We have now completed PET-MAD-S 1.6 calculations in UPET for 20 crystals of space group R3m, and the table below gives the resulting elastic constant C33, mean nearest-neighbour distance and Debye temperature for each of them.

| crystal | C33 (GPa) | mean nearest-neighbour distance (Å) | elastic Debye temperature (K) |
|---|---|---|---|
| GaInSe2 | 37 | 2.790 | 189.55 |
| ZnCdAsI | 41 | 2.529 | 164.26 |
| Cd6Hg2Te6SeS | 63 | 2.717 | 153.14 |
| MgHgS2 | 87 | 2.485 | 209.11 |
| AlIn3Sb3As | 87 | 2.639 | 214.92 |
| CaScAgN2 | 95 | 2.227 | 366.30 |
| Sn4SeS7 | 97 | 2.590 | 284.77 |
| InCuSeS | 97 | 2.414 | 228.42 |
| AlGa4Sb5 | 98 | 2.659 | 248.46 |
| ZnAlInS4 | 100 | 2.394 | 310.20 |
| Zn5Cd2Se7 | 110 | 2.478 | 240.94 |
| Ga3In2SbAs4 | 117 | 2.526 | 262.70 |
| MgSiAsP | 127 | 2.343 | 330.91 |
| Mo4Ge3Sn | 136 | 2.555 | 257.96 |
| Be4CdSe2S3 | 179 | 2.164 | 427.19 |
| Al5B2As5P2 | 193 | 2.272 | 467.72 |
| TaMoC2 | 258 | 2.039 | 294.37 |
| Ga3In2N5 | 351 | 1.992 | 488.48 |
| NbWC | 416 | 2.142 | 367.52 |
| GaB4N5 | 868 | 1.571 | 1275.71 |

There is a general tendency for the elastic constant C33 to be higher where the Debye temperature is higher, even if not every crystal follows it. The comparison between CaScAgN2 and Mo4Ge3Sn runs the other way. Although the Debye temperature of CaScAgN2 is higher, at 366.30 K against 257.96 K, its elastic constant C33 is lower, at 95 GPa against 136 GPa.